Here we give the defect formation energy and gap between filled and empty levels of 10 tellurium vacancies. The values come from PBE+D3(BJ) calculations in Quantum ESPRESSO.

| crystal | crystal structure | defect | defect formation energy (eV) | gap between filled and empty levels (eV) |
|---|---|---|---|---|
| InSb3Te3Se3 | P1 | Te vacancy (next to 2 In and 1 Sb), cell of 29 atoms | 1.20 | 0.105 |
| Sb4Te5Se | C2/m | Te vacancy (site 2 of 3), cell of 29 atoms | 1.47 | 0.163 |
| Bi3SbTe5S | Pm | Te vacancy (site 5 of 5), cell of 29 atoms | 1.47 | 0.236 |
| Bi2Te3 | R-3m | Te vacancy (6-fold site), −2.25% biaxial strain in the (0001) plane, cell of 34 atoms | 1.52 | 0.000 |
| BiSbTe2Se | R3m | Te vacancy (next to 3 Bi), cell of 34 atoms | 1.59 | 0.169 |
| Bi2Sb2Te5S | C2/m | Te vacancy (next to 4 Bi and 2 Sb), cell of 29 atoms | 1.59 | 0.000 |
| In4Te2SeS | P3m1 | Te vacancy (site 1 of 2), cell of 31 atoms | 1.77 | 0.280 |
| Sb2TeSe2 | R-3m | Te vacancy, cell of 34 atoms | 1.82 | 0.000 |
| BiSbTeSe2 | R3m | Te vacancy, cell of 34 atoms | 1.85 | 0.405 |
| GaInTeSe | P3m1 | Te vacancy (next to 3 Ga), cell of 31 atoms | 2.54 | 0.102 |

In this table, the gap between filled and empty levels and the defect formation energy show no clear relation.

All defects here carry no charge. The energies assume that atoms are exchanged with the pure elements.